Comparing ionisation energy, minimum direct gap and electron affinity across films that contain tin

The table lists the ionisation energy, minimum direct gap and electron affinity of 14 films that contain tin. We calculate all values with LAK in VASP. The crystal structures come from an earlier relaxation with PBEsol.

```
crystal,crystal structure,film,ionisation energy (eV),minimum direct gap (eV),electron affinity (eV)
Sn3Se2S(10-10),P-3m1,14.4 Å,4.364,0.51,3.850
Sn2SeS3(110),Imm2,15.7 Å,6.111,1.00,5.110
Si5Sn(010),Imm2,"11.9 Å, H-capped",4.512,1.12,3.392
Sn2SeS(11-20),R-3m,8.3 Å,4.608,1.16,3.527
Ge2SnS3(11-20),P3m1,7.7 Å,4.870,1.27,3.645
SnPbSe2(110),–,"9 Å, Sn at the surface",5.018,1.35,3.822
Mg3ZnSnO5(100),–,"9 Å, Sn at the surface",5.421,1.37,4.335
SnS2(001),Fd-3m,10.4 Å,6.267,1.40,4.869
SiSn(110),zinc blende,"8.5 Å, H-capped",4.806,1.75,3.060
CdSnO3(001),C2/m,7.0 Å,8.014,1.91,6.256
GeSnO4(010),Cmmm,6.6 Å,8.086,1.98,6.125
Si3Sn(11-20),P3m1,"8.0 Å, H-capped",4.977,2.39,2.940
SnSiO4(010),Pc,16.0 Å,8.738,3.50,5.359
SnF2(111),fluorite,13.4 Å,5.662,4.02,1.836
```

Most crystals follow one pattern here: the higher the ionisation energy, the larger the electron affinity. Compared with Sn3Se2S(10-10), SnF2(111) goes against the trend. It has a higher ionisation energy, 5.662 eV instead of 4.364 eV, and still its electron affinity of 1.836 eV is smaller than the 3.850 eV of Sn3Se2S(10-10). Taking the 4 crystals that contain oxygen as one group, we obtain a mean electron affinity of 5.519 eV. The other crystals give 3.605 eV.